The table lists the mean nearest-neighbour distance and band gap of 10 crystals of space group Fm-3m, which we calculate with PBEsol in Quantum ESPRESSO. The column for the mean atomic mass follows from each formula and needs no calculation.

```
crystal     mean atomic mass (u)  mean nearest-neighbour distance (Å)  band gap (eV)
Cs2GePbBr6                   103                                3.007            0.9
Rb2PtI6                      125                                2.952            0.2
Ta3Mo                        160                                2.804            0.0
Rb2ScTlCl6                    63                                2.793            3.2
Li6MgBr8                      47                                2.685            4.7
Sr2FeMoSe6                    80                                2.637            0.0
Cu6AuPt                       97                                2.604            0.0
Sr2TiSnO6                     44                                2.124            3.2
Mg2ZrTiO6                     28                                2.096            1.2
Na2LiAlF6                     19                                1.988            6.7
```

In most cases a larger band gap comes with a lower mean atomic mass. A case that does not fit is the comparison of Cs2GePbBr6 (band gap 0.9 eV, mean atomic mass 103 u) with Sr2FeMoSe6 (band gap 0.0 eV, mean atomic mass 80 u), where the larger band gap is accompanied by a higher mean atomic mass. Rb2PtI6 and Cu6AuPt contradict the tendency too. The band gap is 0.2 eV for Rb2PtI6 and 0.0 eV for Cu6AuPt, so Rb2PtI6 has the larger band gap, yet the mean atomic mass of Rb2PtI6, at 125 u, is higher than the value of 97 u for Cu6AuPt.